The values below are band gap and surface energy of 8 films with (001) faces that contain hydrogen, computed with PBE as implemented in GPAW.

```
crystal,crystal structure,film,band gap (eV),surface energy (J/m²)
KBH4(001),F-43m,10.0 Å,5.77,0.094
Na3HF2(001),C2/m,6.3 Å,4.03,0.345
Li4RhH4(001),I4/m,8.0 Å,0.00,0.610
RbBH4(001),F-43m,10.4 Å,5.61,0.083
RbH(001),rock salt,9.0 Å,2.91,0.149
MgH2(001),rutile,15.0 Å,3.40,0.695
CaMgH4(001),P2_1/m,12.0 Å,2.77,0.189
NiH(001),rock salt,5.6 Å,0.00,1.246
```

In this table, the band gap tends to fall as the surface energy rises. Na3HF2(001) has a higher surface energy than RbH(001) (0.345 J/m² against 0.149 J/m²), yet its band gap is larger: 4.03 eV against 2.91 eV. Likewise, MgH2(001) has a higher surface energy than CaMgH4(001), with 0.695 J/m² against 0.189 J/m², and yet the band gap of MgH2(001), at 3.40 eV, is larger than the value of 2.77 eV for CaMgH4(001). Of all entries, NiH(001) has the highest surface energy, 1.246 J/m², and RbBH4(001) the lowest, 0.083 J/m².